**Crystals of space group P4/mmm that contain cobalt and their elastic constant C12, maximum zone-centre phonon frequency without LO shift and mean nearest-neighbour distance**

The table lists the elastic constant C12, maximum zone-centre phonon frequency without LO shift and mean nearest-neighbour distance of 14 crystals of space group P4/mmm that contain cobalt, as calculated with PET-OMat-S in UPET 0.3.1.

```
crystal      C12 (GPa)  max. phonon at Γ, no LO shift (cm⁻¹)  mean nearest-neighbour distance (Å)
CoNiMo2         319.73                                 232.1                                2.555
Fe5Co2Ni2Pd     185.12                                 248.9                                2.478
MnCoPt6         171.01                                 196.9                                2.749
Fe5Co4Ni        161.16                                 268.1                                2.458
Ta2CoCu         158.05                                 214.6                                2.689
Fe3Co2Pt        139.05                                 260.3                                2.494
Fe3Co2Pd        126.80                                 260.0                                2.492
ZnFe2Co         121.44                                 273.4                                2.559
ScInCo6N2       112.53                                 587.6                                2.079
TiNbAl2Co4      103.67                                 385.9                                2.551
Mn3FeCo12       101.11                                 291.7                                2.432
FeCo6Sb          66.14                                 272.5                                2.487
CsLiCoF4         31.21                                 472.7                                2.202
MnFe2Co3         27.58                                 279.6                                2.472
```

Crystals with a higher maximum zone-centre phonon frequency without LO shift tend to have a lower elastic constant C12. The tendency is not followed by ScInCo6N2 and MnFe2Co3. Although the maximum zone-centre phonon frequency without LO shift of ScInCo6N2 is higher (587.6 cm⁻¹ against 279.6 cm⁻¹), its elastic constant C12 is higher than that of MnFe2Co3 (112.53 GPa against 27.58 GPa). CoNiMo2 and MnCoPt6 constitute a further case that runs counter to the tendency. The maximum zone-centre phonon frequency without LO shift is higher for CoNiMo2, at 232.1 cm⁻¹ versus 196.9 cm⁻¹, whereas the elastic constant C12 is higher for CoNiMo2 (319.73 GPa) than for MnCoPt6 (171.01 GPa). The 3 crystals that contain nickel have a mean elastic constant C12 of 222.00 GPa, against 105.33 GPa for the remaining ones. Among the crystals listed, CoNiMo2 has the highest elastic constant C12, at 319.73 GPa, and MnFe2Co3 the lowest, at 27.58 GPa.